The table below lists the mean nearest-neighbour distance and formation energy of 15 crystals that contain titanium. I calculate all values with PBEsol in VASP.

| crystal | structure | mean nearest-neighbour distance (Å) | formation energy (eV/atom) |
|---|---|---|---|
| TiO2 | P4_2/nmc | 1.89 | -3.049 |
| TiNbIr2O8 | Imm2 | 1.95 | -1.915 |
| Ti3V2N5 | R-3m | 2.07 | -1.655 |
| Ti4VN5 | Immm | 2.08 | -1.802 |
| TiTaVC3 | I4mm | 2.09 | -0.696 |
| HfTi2CrN4 | Cmmm | 2.10 | -1.584 |
| TiNbO4 | P4/mmm | 2.11 | -2.739 |
| Hf4Ti3N7 | C2/m | 2.15 | -1.952 |
| ZrHf3Ti2N6 | C2/m | 2.16 | -1.942 |
| TiNb2MoN4 | P3m1 | 2.17 | -1.208 |
| Ti2TaPd3Si2Ge | Pm | 2.50 | -0.759 |
| TiAlCuPt | P4mm | 2.58 | -0.589 |
| Ti4FeRe3 | Im-3m | 2.64 | -0.397 |
| Ti5Al10Mo | P4mm | 2.73 | -0.408 |
| Ti2Al9W | P4/mmm | 2.76 | -0.236 |

Crystals with a larger mean nearest-neighbour distance mostly have a higher formation energy as well, though not without exception. Compare TiNbO4 with Ti3V2N5. The mean nearest-neighbour distance is 2.11 Å for TiNbO4 and 2.07 Å for Ti3V2N5. The formation energy is -2.739 eV/atom and -1.655 eV/atom. So TiNbO4 has the larger mean nearest-neighbour distance and yet the lower formation energy.

Compare TiTaVC3 and TiNbO4. Their mean nearest-neighbour distance is nearly equal, 2.09 Å against 2.11 Å, yet the formation energy is -0.696 eV/atom for the one and -2.739 eV/atom for the other. The mean nearest-neighbour distance is largest for Ti2Al9W, at 2.76 Å, and smallest for TiO2, at 1.89 Å.